### Table of lattice parameter c, volume per atom and minimum direct gap: crystals with the rutile structure

Below are lattice parameter c, volume per atom and minimum direct gap for 6 crystals with the rutile structure. The values come from LAK calculations run in VASP.

```
crystal  c (Å)  volume per atom (Å³)  minimum direct gap (eV)
SnO2      3.23                  12.3                     1.94
TiO2      2.99                  10.7                     2.26
HfO2      3.23                  12.6                     4.60
MgH2      2.98                  10.1                     5.47
SiO2      2.67                   7.8                     6.72
MgF2      3.04                  10.7                     7.99
```

Lattice parameter c and volume per atom tend to rise together. A larger lattice parameter c usually comes with a larger volume per atom.